The table lists the substitution energy and change in volume per atom of 10 indium-doped crystals that contain tellurium, calculated with SevenNet-l3i5 in SevenNet 0.13.0.

| crystal | crystal structure | defect | substitution energy (eV) | change in volume (%) |
|---|---|---|---|---|
| ZnCdTe2 | P3m1 | In-doped, cell of 36 atoms | 0.22 | 0.01 |
| Cd2Hg2Te3Se | R3m | In-doped, cell of 32 atoms | -0.43 | 0.13 |
| Cd5Te4S | R3m | In-doped, cell of 30 atoms | 0.17 | 0.34 |
| Cd3Hg2Te5 | R3m | In-doped, cell of 30 atoms | 0.29 | 0.42 |
| MgHgTeSe | R3m | In-doped, cell of 28 atoms | -0.58 | 0.48 |
| GaTe | rock salt | In-doped, cell of 54 atoms | -0.17 | 0.73 |
| Zn2AlCuTe4 | I-42m | In-doped, cell of 40 atoms | 0.37 | 1.08 |
| Zn2CdTe3 | P6_3mc | In-doped, cell of 36 atoms | 0.27 | 1.33 |
| Cu2HgSiTe4 | I-42m | In-doped, cell of 40 atoms | -0.59 | 1.64 |
| Mg2Zn2Hg3Te7 | Cm | In-doped, cell of 28 atoms | 0.31 | 1.91 |

Across the table, the change in volume per atom and the substitution energy vary without a clear connection. At 1.91 %, the change in volume per atom of In-doped Mg2Zn2Hg3Te7 is the largest in the set. In-doped ZnCdTe2 has the smallest, 0.01 %. Crystals that contain cadmium, 5 in all, average 0.45 % in change in volume per atom, against 1.17 % for the remainder. The energies listed are for neutral defects, with the pure elements as the source and sink of atoms.